# Crystals that contain cobalt: degree of spin polarisation near the Fermi level and net spin moment per atom

The degree of spin polarisation near the Fermi level and net spin moment per atom given here for 6 crystals that contain cobalt are computed values. They come from TPSS calculations carried out with VASP. The geometries used here come from an earlier relaxation with PBEsol. The mean atomic mass in the table comes from the formula alone. No calculation was needed for it.

| crystal | degree of spin polarisation (%) | net moment per atom (μB) | mean atomic mass (u) |
|---|---|---|---|
| CoAg (WC type) | 56 | 0.891 | 83.4 |
| CoNi6Pt (Pmm2) | 75 | 0.748 | 75.8 |
| CoCu2 (CdI2 type) | 49 | 0.487 | 62.0 |
| Co2Ni2SiGe (P3m1) | 20 | 0.110 | 56.0 |
| MgCo3C (Pm-3m) | 56 | 0.221 | 42.6 |
| Mg2Co3O5 (I-4m2) | 8 | 0.787 | 30.5 |

The mean atomic mass generally increases with the degree of spin polarisation near the Fermi level. This holds for most, though not necessarily all, of the crystals. MgCo3C and CoCu2 run against this trend. MgCo3C has the higher degree of spin polarisation near the Fermi level (56 % against 49 %). Yet its mean atomic mass is lower, at 42.6 u against 62.0 u. Of all crystals listed, CoNi6Pt has the highest degree of spin polarisation near the Fermi level (75 %). Mg2Co3O5 has the lowest degree of spin polarisation near the Fermi level (8 %).